Calculated density of states near the Fermi level and Fermi velocity of crystals of two elements

For 8 crystals of two elements, the density of states near the Fermi level and Fermi velocity were calculated with PW91 using PySCF 2.15.1, and the results are collected in the following table. The crystal structures used here had been relaxed beforehand with PBEsol. Unlike the other columns, the mean atomic mass does not come from the calculations. It is fixed by the formula of each crystal.

```
crystal     structure  mean atomic mass (u)  DOS within 0.2 eV of the Fermi level (states/eV per atom)  mean Fermi velocity (×10⁵ m/s)
NiS         rock salt                 45.38                                                      0.648                           7.101
Ti2Co    antifluorite                 51.56                                                      0.948                           2.813
ZnCu        CsCl type                 64.46                                                      0.237                          13.931
SnP              I4mm                 74.84                                                      0.246                          13.708
NiMo           P4/mmm                 77.32                                                      1.052                           3.936
TiTa        CsCl type                114.41                                                      1.957                           3.821
TiTa          WC type                114.41                                                      1.439                           3.312
WMo3             P2/m                117.92                                                      0.581                           7.103
```

The Fermi velocity ranges from 2.813 ×10⁵ m/s for Ti2Co to 13.931 ×10⁵ m/s for ZnCu. In these crystals, a higher density of states near the Fermi level generally goes along with a lower Fermi velocity.

The trend does not hold for every pair. For TiTa (CsCl type) the density of states near the Fermi level is 1.957 states/eV per atom, higher than the 0.948 states/eV per atom of Ti2Co, but the Fermi velocity of TiTa (CsCl type) is 3.821 ×10⁵ m/s, which is higher than the 2.813 ×10⁵ m/s found for Ti2Co. Taking the 3 crystals that contain titanium as one group, their mean Fermi velocity comes to 3.315 ×10⁵ m/s, against 9.156 ×10⁵ m/s for all other crystals in the table.